# Fermi velocities computed for a set of crystals of two elements

This table holds the Fermi velocities for 9 crystals of two elements. None of it is measured: the numbers were computed with r2SCAN+rVV10, using VASP. Before these calculations, all structures had been relaxed with PBEsol. We list the mean atomic mass for reference only, since it comes from the formula and not from the calculations.

```json
[
  {"crystal": "CrN", "structure": "WC type", "mean atomic mass (u)": 33.0, "mean Fermi velocity (×10⁵ m/s)": 3.503},
  {"crystal": "Co2Rh", "structure": "CdI2 type", "mean atomic mass (u)": 73.6, "mean Fermi velocity (×10⁵ m/s)": 3.663},
  {"crystal": "FeNi", "structure": "P4/mmm", "mean atomic mass (u)": 57.3, "mean Fermi velocity (×10⁵ m/s)": 5.534},
  {"crystal": "YNi", "structure": "CsCl type", "mean atomic mass (u)": 73.8, "mean Fermi velocity (×10⁵ m/s)": 6.951},
  {"crystal": "ZrN", "structure": "zinc blende", "mean atomic mass (u)": 52.6, "mean Fermi velocity (×10⁵ m/s)": 7.078},
  {"crystal": "CaTl3", "structure": "Cu3Au type", "mean atomic mass (u)": 163.3, "mean Fermi velocity (×10⁵ m/s)": 9.477},
  {"crystal": "AlAg", "structure": "WC type", "mean atomic mass (u)": 67.4, "mean Fermi velocity (×10⁵ m/s)": 10.408},
  {"crystal": "HgTe", "structure": "I-4m2", "mean atomic mass (u)": 164.1, "mean Fermi velocity (×10⁵ m/s)": 11.577},
  {"crystal": "MgPb", "structure": "Pmma", "mean atomic mass (u)": 115.8, "mean Fermi velocity (×10⁵ m/s)": 12.278}
]
```

The highest Fermi velocity belongs to MgPb, with 12.278 ×10⁵ m/s, and the lowest Fermi velocity to CrN, with 3.503 ×10⁵ m/s. On the whole, the Fermi velocity goes up as the mean atomic mass goes up. Expect some exceptions. An exception to watch for is Co2Rh. Its mean atomic mass of 73.6 u is above the 52.6 u of ZrN, and still its Fermi velocity (3.663 ×10⁵ m/s) is lower than that of ZrN (7.078 ×10⁵ m/s). Another case is YNi against AlAg. With 73.8 u, YNi has a higher mean atomic mass than AlAg with 67.4 u, and still the Fermi velocity of YNi, 6.951 ×10⁵ m/s, is lower than that of AlAg, 10.408 ×10⁵ m/s.